Table of maximum gap near the Fermi level and outward shift of the neighbours for aluminium vacancies

We computed the maximum gap near the Fermi level and outward shift of the neighbours of 11 aluminium vacancies at the r2SCAN level in VASP, and the table gathers the values.

| crystal | crystal structure | defect | max. gap near the Fermi level (eV) | mean outward shift of neighbours (Å) |
|---|---|---|---|---|
| SrAlGeH | P3m1 | Al vacancy, cell of 35 atoms | 0.899 | 1.01 |
| Al5SbAs3P | Cm | Al vacancy (next to 1 As, 2 P and 1 Sb), cell of 29 atoms | 0.945 | -0.22 |
| AlGa2As3 | Cmc2_1 | Al vacancy, cell of 23 atoms | 1.014 | -0.08 |
| ScAlN2 | P4/mmm | Al vacancy, cell of 31 atoms | 1.059 | 0.23 |
| Al4SbP3 | Cm | Al vacancy (site 4 of 4), cell of 31 atoms | 1.076 | 0.01 |
| Al3Ga2InN6 | Cm | Al vacancy (site 3 of 3), cell of 35 atoms | 1.219 | 0.24 |
| ScAl2Ga3N6 | Cm | Al vacancy (site 1 of 2), cell of 35 atoms | 1.648 | 0.24 |
| Sc3Al4GaN8 | Cm | Al vacancy (site 1 of 4), cell of 31 atoms | 1.891 | 0.54 |
| AlBN2 | R3m | Al vacancy, cell of 27 atoms | 2.274 | 0.03 |
| ScAl5N6 | R3 | Al vacancy (site 2 of 3), cell of 23 atoms | 2.533 | 0.29 |
| Al2SiO5 | Pnma | Al vacancy (4-fold site), cell of 31 atoms | 4.451 | 0.11 |

Comparing the maximum gap near the Fermi level with the outward shift of the neighbours, no clear trend emerges across these crystals. At the top end of the maximum gap near the Fermi level values sits the Al vacancy in Al2SiO5 with 4.451 eV. At the bottom end is the Al vacancy in SrAlGeH with 0.899 eV.